For this exercise, the lattice parameters a of 9 crystals of space group I-42m that contain gold were calculated with r2SCAN, using the unnamed plane-wave code, and collected in the table below. Only the mean atomic mass was independent of the calculations, being fixed by the formula of each crystal.

| crystal | mean atomic mass (u) | a (Å) |
|---|---|---|
| ZnAu2SiS4 | 76.96 | 5.2883 |
| ZnAu2GeS4 | 82.52 | 5.3608 |
| ZnAu2SnS4 | 88.28 | 5.5344 |
| Au3PS4 | 93.77 | 5.5761 |
| Au2HgSiSe4 | 117.31 | 5.9352 |
| ZrHf3In6Au6 | 156.09 | 6.0290 |
| Zr3HfIn6Au6 | 145.18 | 6.0465 |
| ZnAu2SnTe4 | 136.05 | 6.3017 |
| Au2HgSiTe4 | 141.63 | 6.3535 |

- As a rule, though not without exceptions, the crystals with the larger lattice parameter a were also those with the higher mean atomic mass.
- For ZnAu2SnTe4 compared with ZrHf3In6Au6, the tendency was reversed. The lattice parameter a was 6.3017 Å against 6.0290 Å, while the mean atomic mass was 136.05 u against 156.09 u, so ZnAu2SnTe4 had the larger lattice parameter a and still the lower mean atomic mass.
- Of all entries, Au2HgSiTe4 had the largest lattice parameter a (6.3535 Å) and ZnAu2SiS4 the smallest lattice parameter a (5.2883 Å).
- We split the table into the 4 crystals that contain sulfur and the others. The mean lattice parameter a was 5.4399 Å for the first group and 6.1332 Å for the second.
- The values ZnAu2SiS4 5.2883 Å, ZnAu2GeS4 5.3608 Å, ZnAu2SnS4 5.5344 Å showed the lattice parameter a rising at each step as one element was taken further down its group.

The calculations said nothing about whether every one of these crystals can be synthesised. Some are known only as predictions.